# Calculated effective electron mass, formation energy and effective hole mass of crystals that contain tin

The values below are effective electron mass, formation energy and effective hole mass of 9 crystals that contain tin, computed with r2SCAN as implemented in the unnamed code.

```
crystal	structure	electron mass (mₑ)	formation energy (eV/atom)	hole mass (mₑ)
Si4SnC5	R3m	0.39	-0.02	0.60
SiGeSn2O8	Imm2	0.27	-2.01	1.40
Mg8SiGe2Sn	I4/mmm	0.19	-0.28	0.20
TiSiSn2O8	P3m1	0.77	-2.20	3.10
ThNiSn	half-Heusler	0.32	-0.74	0.36
SiGe2SnO8	Immm	0.29	-2.02	1.37
SiGeSn2O8	P2/m	0.26	-2.01	1.41
Zr4Ni3PdSn4	P-43m	0.55	-0.78	0.52
SnSiO3	P2/c	0.37	-2.28	1.25
```

- Of all entries, Si4SnC5 has the highest formation energy, -0.02 eV/atom, and SnSiO3 the lowest, -2.28 eV/atom.
- The effective hole mass generally runs against the formation energy: a higher formation energy mostly comes with a smaller effective hole mass.
- The tendency does not hold for SiGeSn2O8 (P2/m) and SnSiO3. With -2.01 eV/atom against -2.28 eV/atom, SiGeSn2O8 (P2/m) leads in formation energy, while its effective hole mass of 1.41 mₑ is larger than the 1.25 mₑ of SnSiO3.
- The tendency also fails for Si4SnC5 relative to ThNiSn: despite a higher formation energy (-0.02 eV/atom against -0.74 eV/atom), Si4SnC5 shows a larger effective hole mass, namely 0.60 mₑ against 0.36 mₑ.
- Averaged over the 5 crystals that contain oxygen, the formation energy is -2.10 eV/atom, compared with -0.46 eV/atom for the rest.